Calculated formation energy, mean nearest-neighbour distance and density for crystals that contain hafnium

For 18 crystals that contain hafnium the formation energy, mean nearest-neighbour distance and density were computed with PBE, using VASP, and the results are listed below.

| crystal | formation energy (eV/atom) | mean nearest-neighbour distance (Å) | density (g/cm³) |
|---|---|---|---|
| Zr3HfSi4 (Pm) | -0.912 | 2.605 | 6.66 |
| CsScHf2O6 (Amm2) | -3.062 | 2.113 | 7.21 |
| Ca3Zr2HfO9 (P-3m1) | -3.195 | 2.172 | 4.88 |
| ZrHfTa2O8 (P-4m2) | -2.868 | 2.064 | 9.52 |
| MgHfZn4 (F-43m) | -0.069 | 2.735 | 7.74 |
| HfCrCN (P3m1) | -0.420 | 2.130 | 10.35 |
| Hf3Nb3CN5 (P3m1) | -1.307 | 2.229 | 10.94 |
| ZrHfGe2O8 (Pm) | -2.491 | 1.851 | 6.30 |
| HfCoSb (half-Heusler) | 0.250 | 2.720 | 9.63 |
| Hf3Rh3Si2Ge (P-6) | -0.989 | 2.580 | 11.18 |
| HfNb2SnO8 (P-4m2) | -2.460 | 2.073 | 7.23 |
| HfRu2Ge (P4/mmm) | -0.526 | 2.699 | 12.13 |
| ZrHfPdP (P2_1/m) | -0.944 | 2.590 | 9.36 |
| HfTi2MoSi4 (Pmm2) | -0.386 | 2.590 | 6.46 |
| HfNbCr2N2 (P4mm) | -0.949 | 2.099 | 9.64 |
| HfSiGeS6 (P2) | -0.536 | 2.198 | 2.66 |
| MgHfSi2O7 (C2) | -3.021 | 1.717 | 4.78 |
| HfSn5C6 (P31m) | 0.593 | 2.191 | 7.11 |

If you compare mean nearest-neighbour distances and formation energies, the crystals with the larger mean nearest-neighbour distances mostly also have the higher formation energies. The trend does not hold everywhere. Zr3HfSi4 has a larger mean nearest-neighbour distance than HfSn5C6 (2.605 Å vs. 2.191 Å), and still its formation energy (-0.912 eV/atom) is lower than that of HfSn5C6 (0.593 eV/atom).

A similar mean nearest-neighbour distance does not mean a similar formation energy. Hf3Nb3CN5 has 2.229 Å and HfSn5C6 has 2.191 Å, yet the formation energies are -1.307 eV/atom and 0.593 eV/atom. MgHfZn4 has the largest mean nearest-neighbour distance, at 2.735 Å, while MgHfSi2O7 has the smallest, at 1.717 Å.